Table of band gap, volume per atom, maximum zone-centre phonon frequency without LO shift and density for crystals of two elements

This table covers 20 crystals of two elements. For each crystal it gives band gap, volume per atom, maximum zone-centre phonon frequency without LO shift and density. The values come from PBE+SOC calculations run in SIESTA.

| crystal | structure | band gap (eV) | volume per atom (Å³) | max. phonon at Γ, no LO shift (cm⁻¹) | density (g/cm³) |
|---|---|---|---|---|---|
| NaH | rock salt | 3.76 | 14.2 | 544.1 | 1.41 |
| Na2F | CdI2 type | 0.00 | 20.0 | 234.9 | 1.80 |
| CdO | wurtzite | 0.00 | 17.0 | 429.9 | 6.29 |
| InAs | zinc blende | 0.00 | 29.9 | 208.0 | 5.27 |
| NaF | rock salt | 6.00 | 13.1 | 235.9 | 2.66 |
| Ag2F | CdI2 type | 0.00 | 15.4 | 252.8 | 8.45 |
| NaCl | rock salt | 5.01 | 23.3 | 174.8 | 2.09 |
| MgO | rock salt | 4.21 | 9.8 | 372.2 | 3.41 |
| MgAg | CsCl type | 0.00 | 18.7 | 212.6 | 5.87 |
| LiCl | rock salt | 6.21 | 17.3 | 215.8 | 2.03 |
| SrO | rock salt | 3.28 | 17.6 | 207.9 | 4.88 |
| Li2O | Pn-3m | 2.62 | 12.5 | 727.2 | 1.32 |
| Ag2O | Pn-3m | 0.00 | 18.7 | 522.4 | 6.86 |
| In2O | Pn-3m | 0.00 | 23.2 | 264.2 | 5.87 |
| CsCl | rock salt | 4.84 | 44.0 | 91.6 | 3.18 |
| ZnO | wurtzite | 0.95 | 12.3 | 523.6 | 5.50 |
| AlAs | zinc blende | 1.47 | 23.8 | 352.4 | 3.56 |
| AgCl | rock salt | 1.12 | 22.4 | 98.7 | 5.30 |
| Li2F | CdI2 type | 0.00 | 12.2 | 541.4 | 1.49 |
| NaBr | rock salt | 4.05 | 27.4 | 138.5 | 3.11 |

In this table, a higher maximum zone-centre phonon frequency without LO shift tends to go with a smaller volume per atom. The tendency has exceptions. Compare AlAs with SrO. The maximum zone-centre phonon frequency without LO shift is 352.4 cm⁻¹ for AlAs and 207.9 cm⁻¹ for SrO, so it is higher for AlAs. The volume per atom is 23.8 Å³ for AlAs and 17.6 Å³ for SrO, which is larger for AlAs. Another exception is Ag2O compared with NaF. Ag2O has the higher maximum zone-centre phonon frequency without LO shift, at 522.4 cm⁻¹ against 235.9 cm⁻¹. Its volume per atom is nonetheless larger, at 18.7 Å³ against 13.1 Å³. The maximum zone-centre phonon frequency without LO shift is highest for Li2O (727.2 cm⁻¹) and lowest for CsCl (91.6 cm⁻¹). Of the crystals in the table, 4 contain chlorine. Their mean maximum zone-centre phonon frequency without LO shift is 145.2 cm⁻¹. For the rest the mean is 360.5 cm⁻¹.